Table of band gap and maximum atomic spin moment for crystals that contain manganese

The table below holds band gap and maximum atomic spin moment for 17 crystals that contain manganese. All values were calculated with PBEsol using GPAW. Structures relaxed beforehand with r2SCAN.

```
crystal          structure  band gap (eV)  max. spin moment of an atom (μB)
MnCO3                 R-3c           2.16                             4.361
MnZnC2O6               R-3           2.12                             4.411
MnSeO4                Cmcm           0.38                             4.384
MnCu4HgGe2Te8         Amm2           0.00                             4.112
MnBe3Se4             P-43m           1.37                             4.142
Li7Mn4CoO12             C2           0.00                             3.446
MnH4Br2O2             C2/m           1.90                             4.387
Mn2TeSe             P4/mmm           0.22                             4.133
MnCdS2                  Cm           1.08                             4.121
MnCdTe2                 Cm           1.05                             4.163
Mn3BeSe4             P-43m           0.34                             4.262
Mn3Ge             P6_3/mmc           0.00                             2.744
MnCu2GeTe4           I-42m           0.00                             4.080
MnSe           zinc blende           0.00                             4.281
MnCdSe2                 Cm           0.76                             4.157
MnBeSe2              P-4m2           0.40                             4.215
MnCo2Ge            Heusler           0.00                             2.938
```

Where the maximum atomic spin moment is larger, the band gap is mostly larger too. MnSe vs MnCdS2: the maximum atomic spin moment of MnSe is larger (4.281 μB vs 4.121 μB), its band gap smaller (0.00 eV vs 1.08 eV). Contrary to the trend.

Band gaps calculated with PBEsol are usually smaller than measured ones.